**Table of crystals that contain gallium with their elastic constant C11, mean nearest-neighbour distance and formation energy**

Below you'll find elastic constant C11, mean nearest-neighbour distance and formation energy for 8 crystals that contain gallium. These are calculated values (PET-OMat-S, run in UPET).

```
crystal            C11 (GPa)  mean nearest-neighbour distance (Å)  formation energy (eV/atom)
GaH3 (Fd-3m)            58.5                               1.7544                        0.22
ScAl2GaN4 (P-42m)      233.1                               1.9527                       -1.19
YAlGa2N4 (P-42m)       207.3                               1.9910                       -0.85
Ga2NiSe4 (I-42m)        46.0                               2.3913                       -0.41
Ga2In3As3P2 (R3m)       97.4                               2.5299                       -0.24
GaCd4Ni5 (P4/m)        167.8                               2.5720                       -0.05
GaInSb2 (P4/mmm)        63.7                               2.9896                        0.08
YGa3 (Cu3Au type)      105.5                               3.0355                       -0.52
```

At the top end for formation energy is GaH3 with 0.22 eV/atom. At the bottom is ScAl2GaN4 with -1.19 eV/atom. Broadly, the crystals with a higher elastic constant C11 are the ones with a lower formation energy, though there are exceptions. GaCd4Ni5 and Ga2NiSe4 go against it. The elastic constant C11 of GaCd4Ni5 is higher than that of Ga2NiSe4 (167.8 GPa and 46.0 GPa), but the formation energy of GaCd4Ni5 is higher: -0.05 eV/atom compared with -0.41 eV/atom. Bear in mind that some of these crystals exist only on paper, and calculations like these don't show which ones can be made.